## Crystals that contain aluminium: minimum direct gap, density and volume per atom

We have now calculated the minimum direct gap, density and volume per atom for 13 crystals that contain aluminium, using r2SCAN+D3(BJ)-ATM in the unnamed code, and the results are collected in the table. The mean atomic mass is given by the formula of each crystal and is not an output of the calculations.

```
crystal             mean atomic mass (u)  minimum direct gap (eV)  density (g/cm³)  volume per atom (Å³)
LaAlO3 (R-3c)                       42.8                     4.43            6.557                  10.8
AlAgO2 (P6_3/mmc)                   41.7                     3.03            6.338                  10.9
AlAgSe2 (P6_3/mmc)                  73.2                     1.49            5.321                  22.8
AlInAs2 (P3m1)                      72.9                     0.92            4.783                  25.3
GaAlAs2 (P3m1)                      61.6                     1.34            4.535                  22.6
AlBAs2 (P3m1)                       46.9                     0.35            4.333                  18.0
ScAlO3 (R-3c)                       24.0                     4.52            4.259                   9.4
AlAgS2 (P6_3/mmc)                   49.7                     2.25            4.258                  19.4
AlN (rock salt)                     20.5                     6.64            4.167                   8.2
KAlO2 (P4_12_12)                    24.5                     4.66            2.813                  14.5
NaAlO2 (P4_12_12)                   20.5                     4.49            2.769                  12.3
LiAlO2 (P4_12_12)                   16.5                     5.55            2.660                  10.3
AlP (zinc blende)                   29.0                     4.00            2.364                  20.4
```

As a rough rule here, the higher the density, the higher the mean atomic mass. Compare AlN with AlP. The density is higher for AlN (4.167 g/cm³ against 2.364 g/cm³), but the mean atomic mass of AlN is lower (20.5 u against 29.0 u). The lower density of AlP comes entirely from how much space its atoms need. Its volume per atom is 20.4 Å³, against 8.2 Å³ for AlN, which outweighs the heavier atoms of AlP. Of the crystals in the table, LaAlO3 has the highest density, at 6.557 g/cm³, and AlP the lowest, at 2.364 g/cm³.